This table covers 10 crystals that contain zirconium. Their shear modulus, longitudinal speed of sound, Poisson's ratio and bulk modulus were calculated in the unnamed code at the PBEsol level.

<table>
<tr><th>crystal</th><th>structure</th><th>shear modulus (GPa)</th><th>longitudinal speed of sound (km/s)</th><th>Poisson's ratio</th><th>bulk modulus (GPa)</th></tr>
<tr><td>La3ZrO</td><td>Pm-3m</td><td>32.55</td><td>4.02</td><td>0.296</td><td>69.0</td></tr>
<tr><td>ThZr2O6</td><td>C2/m</td><td>56.34</td><td>5.75</td><td>0.323</td><td>140.8</td></tr>
<tr><td>Ba2ZrGeO6</td><td>Amm2</td><td>80.00</td><td>5.94</td><td>0.236</td><td>124.8</td></tr>
<tr><td>ZrGeO4</td><td>C2/m</td><td>28.95</td><td>6.08</td><td>0.404</td><td>141.3</td></tr>
<tr><td>ZrCdO3</td><td>R3c</td><td>66.85</td><td>6.37</td><td>0.330</td><td>174.8</td></tr>
<tr><td>BaSrZrPdO6</td><td>F-43m</td><td>94.61</td><td>6.72</td><td>0.265</td><td>169.7</td></tr>
<tr><td>ZrHfN2</td><td>P4/mmm</td><td>164.33</td><td>6.82</td><td>0.253</td><td>277.2</td></tr>
<tr><td>Zr3NbO8</td><td>Pmmm</td><td>105.03</td><td>7.90</td><td>0.323</td><td>261.7</td></tr>
<tr><td>Zr3CN2</td><td>Immm</td><td>171.24</td><td>8.24</td><td>0.228</td><td>258.0</td></tr>
<tr><td>ZrTi2NbN4</td><td>P4mm</td><td>169.16</td><td>8.74</td><td>0.257</td><td>291.7</td></tr>
</table>

The highest Poisson's ratio in the table belongs to ZrGeO4 (0.404), the lowest to Zr3CN2 (0.228). On the whole, entries whose shear modulus is higher show a lower Poisson's ratio. Despite a shear modulus of 66.85 GPa, higher than the 32.55 GPa of La3ZrO, ZrCdO3 has a Poisson's ratio of 0.330, which is higher than the 0.296 of La3ZrO. A further case is Zr3NbO8 against Ba2ZrGeO6. With 105.03 GPa, Zr3NbO8 has the higher shear modulus (against 80.00 GPa), but its Poisson's ratio is higher, at 0.323 compared with 0.236. For the 7 crystals that contain oxygen, the mean Poisson's ratio is 0.311, compared with 0.246 for all other entries.